Table 1 gives calculated values of densities of states near the Fermi level for 13 crystals that contain hafnium. The calculations used vdW-DF-cx and were run in SIESTA 5.4.2. The atomic positions and cell shapes had been optimised with r2SCAN in advance. The mean atomic mass is not a calculated result. It follows directly from the chemical formula.

| crystal | mean atomic mass (u) | DOS within 0.2 eV of the Fermi level (states/eV per atom) |
|---|---|---|
| Hf2Mo (I4/mmm) | 150.98 | 1.413 |
| HfN (NiAs type) | 96.25 | 0.258 |
| Hf2TaC3 (I4/mmm) | 95.66 | 0.217 |
| Hf3Ti3N4 (R32) | 73.51 | 0.409 |
| Hf2TiC3 (I4/mmm) | 73.48 | 0.140 |
| HfTi2TaSi4 (Pmmm) | 70.94 | 0.563 |
| HfMo3N4 (C2/m) | 65.30 | 0.355 |
| HfTiSnN3 (I4mm) | 64.51 | 0.353 |
| HfTiN2 (R-3m) | 63.59 | 0.393 |
| ZrHfTiN3 (I4mm) | 59.93 | 0.339 |
| Zr2HfTiN4 (C2/m) | 58.10 | 0.370 |
| HfTi3Si4 (Pmmm) | 54.30 | 0.566 |
| HfTi4N5 (I4/m) | 44.00 | 0.417 |

Across the table, the density of states near the Fermi level is highest for Hf2Mo and lowest for Hf2TiC3. The two values are 1.413 states/eV per atom and 0.140 states/eV per atom. Knowing the mean atomic mass of a crystal in this table says little about its density of states near the Fermi level.